## Elastic constant C44, shear modulus and density across a set of crystals of three elements

What follows is a table of 13 crystals of three elements together with their elastic constant C44, shear modulus and density. The values are not measured but calculated, using SevenNet-0 as implemented in SevenNet. Unlike the other columns, the mean atomic mass requires no calculation of this kind, since it is fixed by the formula alone.

| crystal | structure | C44 (GPa) | shear modulus (GPa) | density (g/cm³) | mean atomic mass (u) |
|---|---|---|---|---|---|
| Li6Ga5Cd | P3m1 | 4 | 5 | 4.39 | 41.9 |
| NiRuSn8 | I-4c2 | 9 | 13 | 7.91 | 110.9 |
| Hg4Se3S | P-43m | 10 | 8 | 7.44 | 133.9 |
| ZrTaCl6 | Fm-3m | 10 | 20 | 3.33 | 60.6 |
| In3SbAs2 | P3m1 | 14 | 13 | 5.34 | 102.7 |
| Zr6ZnPt | Pm-3 | 15 | 14 | 8.17 | 101.0 |
| Si2Ge3Sn | I-4m2 | 18 | 19 | 4.51 | 65.5 |
| CoPd3Si8 | Pm-3m | 19 | 20 | 5.37 | 50.2 |
| MgGa2Se4 | I-4 | 25 | 17 | 4.34 | 68.5 |
| Pd6Si2Ge | P-6 | 32 | 25 | 9.49 | 85.3 |
| Fe6Ge2B | P-62m | 76 | 54 | 8.11 | 54.6 |
| GdYN2 | P4/mmm | 85 | 85 | 7.47 | 68.5 |
| B2PN | P3m1 | 86 | 79 | 3.17 | 16.7 |

The shear modulus broadly follows the elastic constant C44, so that crystals whose elastic constant C44 is higher tend to have a shear modulus that is higher too. The tendency does not hold everywhere. Compared with ZrTaCl6, Zr6ZnPt has the higher elastic constant C44 (15 GPa against 10 GPa) but a shear modulus that is lower, 14 GPa against 20 GPa. Of the crystals listed, GdYN2 has the highest shear modulus, 85 GPa, and Li6Ga5Cd the lowest, at 5 GPa.